## Density of states near the Fermi level and distance to the site's neighbours calculated for selenium-doped crystals

Using the unnamed code, we computed the density of states near the Fermi level and distance to the site's neighbours of 8 selenium-doped crystals at the r2SCAN+D3(BJ) level. The results are listed in the table.

```
crystal   crystal structure                      defect  DOS within 0.4 eV of the Fermi level (states/eV per atom)  mean distance to neighbours (Å)
NbS2              CdI2 type  Se-doped, cell of 27 atoms                                                      0.517                             2.60
Hf3Te2               I4/mmm  Se-doped, cell of 25 atoms                                                      0.494                             2.76
Ba2IrO4              I4/mmm  Se-doped, cell of 35 atoms                                                      0.470                             2.42
Nb2WMoS8               Pmm2  Se-doped, cell of 24 atoms                                                      0.397                             2.56
Pt4Te7S                P3m1  Se-doped, cell of 36 atoms                                                      0.353                             2.56
In3Te4                 R-3m  Se-doped, cell of 28 atoms                                                      0.220                             2.70
TiPdMoS6                 Cm  Se-doped, cell of 27 atoms                                                      0.208                             2.63
HfTe2             CdI2 type  Se-doped, cell of 27 atoms                                                      0.188                             2.67
```

The distance to the site's neighbours does not follow the density of states near the Fermi level in any clear way across the table. The mean distance to the site's neighbours is 2.67 Å among the 4 crystals that contain tellurium and 2.55 Å among the remaining ones. The distance to the site's neighbours ranges from 2.42 Å for Se-doped Ba2IrO4 to 2.76 Å for Se-doped Hf3Te2.